This data set lists the mean nearest-neighbour distance, density and formation energy of 10 crystals that contain mercury, all calculated with PET-OMat-S in UPET 0.3.1.

```
crystal              mean nearest-neighbour distance (Å)  density (g/cm³)  formation energy (eV/atom)
K2Hg3Ge2S8 (C2)                                     2.41              4.3                       -0.54
AlHgSbS (R3m)                                       2.48              5.5                       -0.26
Mg3HgSe2S2 (Cm)                                     2.53              4.0                       -1.04
ZnGaHgP2 (P2/m)                                     2.55              6.8                        0.11
MgHg5S6 (Cm)                                        2.56              6.4                       -0.33
MgHgAsBr (R3m)                                      2.59              5.0                       -0.48
Hg2PBr (R3m)                                        2.60              6.7                       -0.14
Mg2HgSn2S5 (I4/mmm)                                 2.64              4.9                       -0.70
SrHg2Si2 (I4/mmm)                                   2.76              7.7                       -0.16
HgCdTe2 (Pmc2_1)                                    2.87              6.4                       -0.30
```

The highest formation energy in the table belongs to ZnGaHgP2, at 0.11 eV/atom. The lowest belongs to Mg3HgSe2S2, at -1.04 eV/atom. Crystals with a higher density mostly have a higher formation energy as well, though not in every case. Not every pair follows the trend. MgHg5S6, whose density is higher than that of AlHgSbS (6.4 g/cm³ versus 5.5 g/cm³), has a formation energy of -0.33 eV/atom, which is lower than the -0.26 eV/atom found for AlHgSbS.